Below are band gaps for 11 crystals that contain zinc. The values were computed with AM05, using SIESTA. All crystal structures come from a prior relaxation with r2SCAN. Mean atomic masses are taken from the formulas, not from the calculations.

| crystal | band gap (eV) | mean atomic mass (u) |
|---|---|---|
| ZnAl3GaCdO8 (R3m) | 3.0 | 32.60 |
| Sc3ZnGaCdO8 (R3m) | 2.7 | 36.46 |
| MgZn2O3 (I4/mmm) | 1.7 | 33.84 |
| ZnGaIn3CdO8 (R3m) | 1.3 | 51.43 |
| MnZn4Se5 (R3m) | 0.4 | 71.13 |
| ZnCd4HgTe3Se3 (Cm) | 0.3 | 111.28 |
| ZnPt3O6 (Cmmm) | 0.3 | 74.66 |
| ZrZnSi (P-62m) | 0.0 | 61.56 |
| ZnCdHg4Te3Se3 (Cm) | 0.0 | 133.32 |
| BaZn2P2 (I4/mmm) | 0.0 | 66.01 |
| LaZn2 (Imma) | 0.0 | 89.89 |

The mean band gap is 2.3 eV among the 3 crystals that contain gallium and 0.3 eV among the others. Band gap and mean atomic mass tend to move in opposite directions: where band gap is larger, mean atomic mass is mostly lower. Compare ZnCd4HgTe3Se3 and ZrZnSi: band gap 0.3 eV against 0.0 eV, mean atomic mass 111.28 u against 61.56 u. Here the larger band gap comes with a mean atomic mass that is higher.